For 6 point defects in crystals that contain titanium, the density of states near the Fermi level and maximum atomic spin moment were calculated with PBE using GPAW, and the results are collected in the following table. All calculations start from structures relaxed earlier with PBEsol.

| crystal | crystal structure | defect | DOS within 0.4 eV of the Fermi level (states/eV per atom) | max. spin moment of an atom (μB) |
|---|---|---|---|---|
| HfTiV2O8 | Pm | 12.5% Cl | 0.24 | 1.6 |
| TiAg3 | Cu3Au type | 25% Hf | 1.13 | 1.1 |
| TiCo2Sn | Heusler | 25% Ni | 0.69 | 1.1 |
| NaTiBrN | R3m | 25% S | 0.49 | 0.4 |
| TiTa2NbCo8 | P3m1 | 12.5% Al | 1.30 | 0.4 |
| TiCo2 | cubic Laves | Mo-doped, cell of 24 atoms | 1.44 | 0.2 |

With 1.6 μB, HfTiV2O8 with 12.5% Cl shows the largest maximum atomic spin moment of the set, whereas Mo-doped TiCo2, at 0.2 μB, shows the smallest maximum atomic spin moment. Where the density of states near the Fermi level is higher, the maximum atomic spin moment is mostly smaller. For TiAg3 with 25% Hf and NaTiBrN with 25% S the tendency does not hold. With 1.13 states/eV per atom, the density of states near the Fermi level of TiAg3 with 25% Hf is higher than the 0.49 states/eV per atom of NaTiBrN with 25% S, yet its maximum atomic spin moment, 1.1 μB, is larger than 0.4 μB. The 3 crystals that contain cobalt have a mean maximum atomic spin moment of 0.6 μB, the others one of 1.0 μB.